The table below lists the volume per atom, density and minimum direct gap of 13 crystals that contain selenium, calculated with r2SCAN in VASP. Unlike the other columns, the mean atomic mass is not computed but simply read off from the formula.

```
crystal      structure  volume per atom (Å³)  density (g/cm³)  mean atomic mass (u)  minimum direct gap (eV)
La2HfSe2N2       P-6m2                  21.3             7.14                 91.75                     0.27
Cd8SeS7           P2/m                  20.7             6.04                 75.17                     0.47
Ge3SnTe2Se2       C2/m                  25.9             6.02                 93.72                     0.23
CdPb2Te2Se        P3m1                  40.2             5.93                143.50                     1.57
Cd5Te4Se         I-4m2                  33.9             5.64                115.14                     1.04
Zn6Te5Se          P31m                  27.6             5.57                 92.44                     1.63
ScAl2GaSe6          R3                  21.8             4.90                 64.25                     1.31
Ba2SeS            R-3m                  34.8             4.59                 96.42                     2.61
SrAl2Se4          Cccm                  27.1             4.00                 65.35                     3.75
Na3SbSe4         I-43m                  26.3             4.00                 63.33                     1.42
Na2Li2TeSe3       P3m1                  23.9             3.68                 53.05                     0.40
Mg3TeSe2          P3m1                  28.5             3.48                 59.74                     2.26
Mg3SiSe           P3m1                  22.2             2.70                 35.99                     0.70
```

In general, where the minimum direct gap is larger, the volume per atom is larger too, with some exceptions. It does not hold for SrAl2Se4 and CdPb2Te2Se. Here the crystal with the larger minimum direct gap, SrAl2Se4 (3.75 eV against 1.57 eV), is also the one whose volume per atom is smaller (27.1 Å³ against 40.2 Å³).